Calculated values of the lattice parameter a and density are given below for 14 crystals of space group Pnnm. They were obtained with HSE06, using the unnamed code. Unlike the other quantities, the mean atomic mass follows from the formula and is not a calculated result.

```
crystal  a (Å)  density (g/cm³)  mean atomic mass (u)
PtSn2     5.99            10.30                 144.2
PtGe2     5.79            10.75                 113.4
PtSi2     5.63             8.83                  83.8
Zr2CN     5.53             6.98                  52.1
Hf2CN     5.49            13.17                  95.7
Ti2CN     5.10             5.22                  30.4
InSe      4.99             5.72                  96.9
Nb2C      4.92             7.93                  65.9
Ta2C      4.90            15.10                 124.6
InS       4.86             4.80                  73.4
W2C       4.66            17.09                 126.6
Mo2C      4.65             9.29                  68.0
Pt2B      4.32            17.14                 133.7
Bi2SO2    3.91             8.95                  96.4
```

The values of the density are scattered without apparent order when they are set against the lattice parameter a. Among the crystals listed, PtSn2 has the largest lattice parameter a, at 5.99 Å, whereas the smallest lattice parameter a, 3.91 Å, belongs to Bi2SO2. The comparison of Zr2CN with Hf2CN is instructive. With a lattice parameter a of 5.53 Å and 5.49 Å, respectively, the two are almost alike in this respect, but their densities of 6.98 g/cm³ and 13.17 g/cm³ are clearly distinct.